Table of electron affinity and minimum direct gap for single layers

Calculations with SCAN in VASP 6.6.1 give the electron affinity and minimum direct gap of 8 single layers. The table collects the results. A prior relaxation with PBE provided the crystal structures.

| crystal | electron affinity (eV) | minimum direct gap (eV) |
|---|---|---|
| ZrHf2Se3S3 | 5.08 | 1.2 |
| Hf3SeS5 | 5.10 | 1.5 |
| Bi2S3 | 5.40 | 1.6 |
| Sc4Se3S3 | 5.03 | 2.0 |
| PtSnS4 | 4.88 | 2.1 |
| MgHgCl4 | 5.10 | 2.9 |
| BiBr3 | 4.40 | 3.3 |
| MgZnCl4 | 3.23 | 5.2 |

An inverse trend is visible. Crystals with a larger electron affinity mostly show a smaller minimum direct gap. Bi2S3 is an exception. Its electron affinity is larger than that of ZrHf2Se3S3 (5.40 eV against 5.08 eV). Yet its minimum direct gap, 1.6 eV, is larger than that of ZrHf2Se3S3, 1.2 eV.

Another exception appears when MgHgCl4 is compared with Sc4Se3S3. MgHgCl4 has a larger electron affinity (5.10 eV against 5.03 eV). Its minimum direct gap is still larger (2.9 eV against 2.0 eV). At the top of the range lies Bi2S3, with an electron affinity of 5.40 eV. At the bottom lies MgZnCl4, with 3.23 eV. The mean electron affinity is 5.10 eV among the 5 crystals that contain sulfur. It is 4.24 eV among all other entries. A similar electron affinity does not imply a similar minimum direct gap. For ZrHf2Se3S3 the values are 5.08 eV and 1.2 eV. For MgHgCl4 they are 5.10 eV and 2.9 eV.